The following table contains calculated values of the mean nearest-neighbour distance and longitudinal speed of sound for 11 crystals of space group R3m that contain arsenic. The calculations were performed in UPET with PET-OMAD-S.

```
crystal	mean nearest-neighbour distance (Å)	longitudinal speed of sound (km/s)
Ga2In3Sb4As	2.6591	3.6
In7SbAs5P	2.6303	3.9
Ga3In2SbAs4	2.5055	4.1
Ca4In4SbAs3	2.8599	4.2
Ga2In3As3P2	2.4854	4.4
GaInAsP	2.4265	4.5
Al5SbAs4	2.4751	5.3
CuSiAsS	2.2142	5.5
Al5As2PN2	2.1265	6.4
Al2AsP	2.3919	6.4
B5SbAsP3	1.9973	8.0
```

At 8.0 km/s, the longitudinal speed of sound of B5SbAsP3 is the highest in this set. That of Ga2In3Sb4As, at 3.6 km/s, is the lowest. The mean nearest-neighbour distance tends to decrease as the longitudinal speed of sound increases. Crystals whose longitudinal speed of sound is higher mostly show a smaller mean nearest-neighbour distance. The tendency is not followed by Ca4In4SbAs3 and In7SbAs5P. Here Ca4In4SbAs3 has the higher longitudinal speed of sound, 4.2 km/s compared with 3.9 km/s, while its mean nearest-neighbour distance of 2.8599 Å is larger than the value of 2.6303 Å for In7SbAs5P. A mean longitudinal speed of sound of 4.1 km/s is obtained for the 6 crystals that contain indium, against 6.3 km/s for all others.